**Calculated longitudinal speed of sound, volume per atom and maximum zone-centre phonon frequency without LO shift of crystals that contain selenium**

For 13 crystals that contain selenium we list here the longitudinal speed of sound, volume per atom and maximum zone-centre phonon frequency without LO shift, which were obtained from calculations with PBEsol, carried out in CP2K.

```
crystal	structure	longitudinal speed of sound (km/s)	volume per atom (Å³)	max. phonon at Γ, no LO shift (cm⁻¹)
SiGeSe2S2	C2	3.441	24.6	508.86
CsLiSe	P4/nmm	2.941	28.9	357.53
Ba2HfSe2S2	I4/mmm	4.182	28.5	351.56
LiAlCd2Se4	I-42m	3.764	26.0	347.26
Zn4TeSeS2	P3m1	4.553	22.4	327.00
Hg4TeSe2S	P3m1	2.906	30.0	240.66
Pd3Se2	R32	4.249	18.7	226.24
Ba2CuTeSe6	I4/m	3.416	28.5	222.83
Ge6Te2Se3S	C2/m	4.570	23.3	184.15
LaTlSe2	R-3m	3.223	31.4	154.61
SnPb4Se5	I4/mmm	3.421	28.8	141.82
CdPbTeSe	R3m	3.293	28.5	129.60
SnPb3TeSe3	Cm	3.142	30.4	104.96
```

Of the crystals listed, Ge6Te2Se3S has the highest longitudinal speed of sound, 4.570 km/s, and Hg4TeSe2S the lowest, at 2.906 km/s. A tendency can be seen between the two properties, in that a larger volume per atom usually comes with a lower longitudinal speed of sound. Compare Ba2HfSe2S2 and SiGeSe2S2. Although the volume per atom of Ba2HfSe2S2 is larger (28.5 Å³ against 24.6 Å³), its longitudinal speed of sound (4.182 km/s) is higher than the 3.441 km/s of SiGeSe2S2. A similar volume per atom does not imply a similar longitudinal speed of sound, as CsLiSe and Ba2HfSe2S2 show: their volumes per atom of 28.9 Å³ and 28.5 Å³ nearly coincide, while their longitudinal speeds of sound are 2.941 km/s and 4.182 km/s.